On the mean nearest-neighbour distance, formation energy and density of crystals that contain germanium

The table below lists the mean nearest-neighbour distance, formation energy and density of 18 crystals that contain germanium, which I calculated with PBEsol in GPAW.

```
crystal,mean nearest-neighbour distance (Å),formation energy (eV/atom),density (g/cm³)
Ge4SnS5 (Cm),2.5630,-0.3209,4.7
SiGe2 (I4_1/amd),2.4103,0.0172,4.4
CsKGe2Cl6 (P4/mmm),2.7879,-1.3745,3.2
TaMoSi2Ge2 (Cm),2.6462,-0.3927,9.0
CaSc2Ge2 (P4mm),2.6823,-0.4116,3.1
LaAlGe (P-6m2),2.7467,-0.7211,5.8
YRe2GeC (Cmcm),2.2009,-0.3082,11.5
Ge5Sn2C5 (Pm),1.9525,0.6794,5.8
GePb (I-4m2),2.9102,0.2541,9.4
Sc2GeTe3Se (Imm2),2.7925,-0.8955,5.5
TiVGe2 (Immm),2.5491,-0.3623,6.8
Ir4Si3Ge (R3),2.4812,-0.5134,14.2
Y4HfGe3O14 (R-3m),1.9910,-2.9495,6.4
Mn2SiGe (P2_1),2.3115,-0.3460,7.3
TaSi5Ge6 (C2),2.4204,0.2998,4.7
Pd5PtGe3 (Amm2),2.5160,-0.5634,11.7
ZrSi5Ge6 (P3m1),2.4232,0.1168,4.1
Ge2SeS (Pmm2),2.5930,-0.2668,5.2
```

The density ranges from 3.1 g/cm³ for CaSc2Ge2 up to 14.2 g/cm³ for Ir4Si3Ge. If there is a connection between mean nearest-neighbour distance and density in these crystals, the table does not show it clearly. The mean nearest-neighbour distance hardly separates TaMoSi2Ge2 from CaSc2Ge2, at 2.6462 Å and 2.6823 Å, while the density does, at 9.0 g/cm³ and 3.1 g/cm³.